## Summary of electron affinity, ionisation energy and band gap across films that contain nitrogen

Below are 15 films that contain nitrogen with their electron affinity, ionisation energy and band gap. All values were calculated with HSE06@PBE in GPAW. For the geometries, I used structures that had been relaxed with PBEsol beforehand.

```
crystal	crystal structure	film	electron affinity (eV)	ionisation energy (eV)	band gap (eV)
SiGeN2O(001)	P2_1	9.6 Å	3.3	7.4	4.14
Si2N2O(010)	–	8 Å, N at the surface	3.0	7.5	4.51
Ca2IN(11-20)	R-3m	7.5 Å	1.8	4.1	2.26
AlN(110)	zinc blende	7.7 Å	2.9	6.4	3.57
AlGa2N3(010)	Imm2	4.7 Å	3.7	6.2	2.50
AlB3N4(11-20)	P3m1	4.0 Å	3.1	6.1	3.01
B2PN(11-20)	P3m1	8.6 Å	3.4	5.0	1.64
GaN(110)	zinc blende	8.1 Å	3.9	6.6	2.75
AlGaInN3(010)	Cm	14.7 Å	3.7	6.1	2.37
YN(001)	rock salt	4.9 Å	1.8	3.6	1.78
CsCNO(010)	Pnma	9.6 Å	0.9	6.5	5.61
Y2AlGaN4(010)	Cm	8.7 Å	1.9	4.3	2.43
Al2GaInN4(11-20)	P3m1	6.5 Å	3.8	6.3	2.51
LiMgN(001)	Pnma	10.0 Å	2.4	3.6	1.28
Ga3NO3(0001)	P6_3/m	4.7 Å	4.3	6.4	2.13
```

The band gap is largest for CsCNO(010), at 5.61 eV, and smallest for LiMgN(001), at 1.28 eV. The table suggests that the ionisation energy tends to be higher in crystals whose band gap is larger, at least as a rule. AlB3N4(11-20) goes against this: its band gap is larger than that of Ga3NO3(0001) (3.01 eV against 2.13 eV), yet its ionisation energy is lower (6.1 eV against 6.4 eV). Split the table into the 4 crystals that contain oxygen and the rest, and the mean band gap is 4.10 eV in the first group and 2.37 eV in the second.